The table collects the calculated elastic constant C33 and bulk modulus of 18 crystals that contain oxygen, obtained with r2SCAN as implemented in the unnamed plane-wave code. The mean atomic mass is not a result of the calculations but follows directly from the chemical formula.

| crystal | mean atomic mass (u) | C33 (GPa) | bulk modulus (GPa) |
|---|---|---|---|
| KLaSn2O6 (P4/mmm) | 51.1 | 319.01 | 167.8 |
| Sc2AlGaO6 (R3) | 28.3 | 267.77 | 195.8 |
| LuNbGe2O8 (I-4m2) | 45.1 | 458.40 | 206.2 |
| Al3GaO6 (R3) | 24.7 | 465.74 | 250.5 |
| La2O3 (P-3m1) | 65.2 | 133.80 | 122.1 |
| CdO (wurtzite) | 64.2 | 91.85 | 100.0 |
| ScGaO3 (R-3c) | 32.5 | 187.89 | 159.8 |
| BeSO4 (I-4) | 17.5 | 103.06 | 36.2 |
| AlGaAg2O4 (R-3m) | 47.1 | 478.79 | 167.3 |
| Nb3GeO8 (P4/mmm) | 39.9 | 289.02 | 180.0 |
| CdO (P6_3mc) | 64.2 | 135.31 | 107.9 |
| Li8TiO6 (P6_3cm) | 13.3 | 136.47 | 79.1 |
| La2O3 (P-4m2) | 65.2 | 161.38 | 95.4 |
| CdCO3 (R-3c) | 34.5 | 107.14 | 106.6 |
| MgSiO3 (R-3) | 20.1 | 376.68 | 212.2 |
| Ca2Ti2O5 (P4/mmm) | 28.4 | 196.07 | 155.6 |
| ZnCdO2 (R3m) | 52.4 | 221.08 | 120.7 |
| RuO2 (rutile) | 44.4 | 581.36 | 285.6 |

Values of the elastic constant C33 range from 91.85 GPa for CdO (wurtzite) to 581.36 GPa for RuO2. A broad positive relation between bulk modulus and elastic constant C33 is seen: the crystals with a higher bulk modulus mostly show a higher elastic constant C33. Counter to the trend, Sc2AlGaO6 shows an elastic constant C33 of 267.77 GPa, which is lower than the 478.79 GPa found for AlGaAg2O4, even though Sc2AlGaO6 has the higher bulk modulus (195.8 GPa against 167.3 GPa). In the comparison of La2O3 (P-3m1) with La2O3 (P-4m2), a similar deviation is observed. The higher bulk modulus is found for La2O3 (P-3m1), with 122.1 GPa against 95.4 GPa, while the elastic constant C33 of La2O3 (P-3m1), 133.80 GPa, is lower than the 161.38 GPa calculated for La2O3 (P-4m2). A mean elastic constant C33 of 404.10 GPa is obtained for the 3 crystals that contain aluminium, and one of 233.23 GPa for the rest.